# Calculated net spin moments per atom of crystals of two elements

Below are 14 crystals of two elements. Their net spin moments per atom come from calculations with SCAN in VASP. The structures used here come from an earlier relaxation with PBE. We did not calculate the mean atomic mass. It comes directly from the formula of each crystal.

| crystal | structure | mean atomic mass (u) | net moment per atom (μB) |
|---|---|---|---|
| HfFe2 | P6_3/mmc | 96.73 | 1.22 |
| MnAu | CsCl type | 125.95 | 0.00 |
| Cr2O3 | R-3c | 30.40 | 0.00 |
| Fe2O3 | I4/mmm | 31.94 | 2.00 |
| CdFe | P6/mmm | 84.13 | 0.00 |
| V3Ga | Pm-3n | 55.64 | 0.44 |
| Fe2O3 | R-3c | 31.94 | 1.14 |
| FeSn | P6/mmm | 87.28 | 0.00 |
| MnS | I-4m2 | 43.50 | 0.00 |
| MnSe | I-4m2 | 66.95 | 0.00 |
| CoAg | Fdd2 | 83.40 | 0.96 |
| Gd2O3 | P-3m1 | 72.50 | 2.80 |
| CrSi | P2_13 | 40.04 | 0.63 |
| CoCu | WC type | 61.24 | 0.90 |

The mean net spin moment per atom is 1.48 μB for the 4 crystals that contain oxygen. It is 0.41 μB for the other crystals. There is no clear trend between net spin moment per atom and mean atomic mass in this set of crystals.